We calculated the density, band gap and volume per atom of 9 crystals of space group R-3m that contain selenium with r2SCAN in VASP 6.6.1, and the results are listed below. The mean atomic mass is fixed by the formula, so it is not a calculated result like the rest.

| crystal | density (g/cm³) | mean atomic mass (u) | band gap (eV) | volume per atom (Å³) |
|---|---|---|---|---|
| KTe2Se6 | 4.1 | 85.3 | 0.000 | 34.7 |
| Mo4Se3 | 8.3 | 88.7 | 0.000 | 17.7 |
| Ru3Pb2Se2 | 10.5 | 125.1 | 0.000 | 19.8 |
| Ni3Pb2Se2 | 9.5 | 106.9 | 0.000 | 18.8 |
| Zn2TeSe | 6.6 | 84.3 | 0.000 | 21.1 |
| Cd2TeSe | 7.0 | 107.8 | 0.000 | 25.6 |
| Hg2TeSe | 9.7 | 151.9 | 0.000 | 26.1 |
| Pb4TeSe3 | 8.1 | 149.2 | 0.780 | 30.8 |
| AlAgSe2 | 5.3 | 73.2 | 1.355 | 23.1 |

On the whole, crystals with a higher density also have a higher mean atomic mass, though not every pair follows this. Not every crystal fits, though. Mo4Se3 has a higher density than Cd2TeSe (8.3 g/cm³ against 7.0 g/cm³), yet a lower mean atomic mass (88.7 u against 107.8 u). Cd2TeSe is less dense than Mo4Se3 even though its atoms are heavier. The reason is that they take up more room: the volume per atom is 25.6 Å³ for Cd2TeSe against 17.7 Å³ for Mo4Se3. Since density is the mean atomic mass divided by the volume per atom, the extra room more than makes up for the extra mass. Zn2TeSe 6.6 g/cm³, Cd2TeSe 7.0 g/cm³, Hg2TeSe 9.7 g/cm³: along this series, where one element moves down its group, the density rises at every step.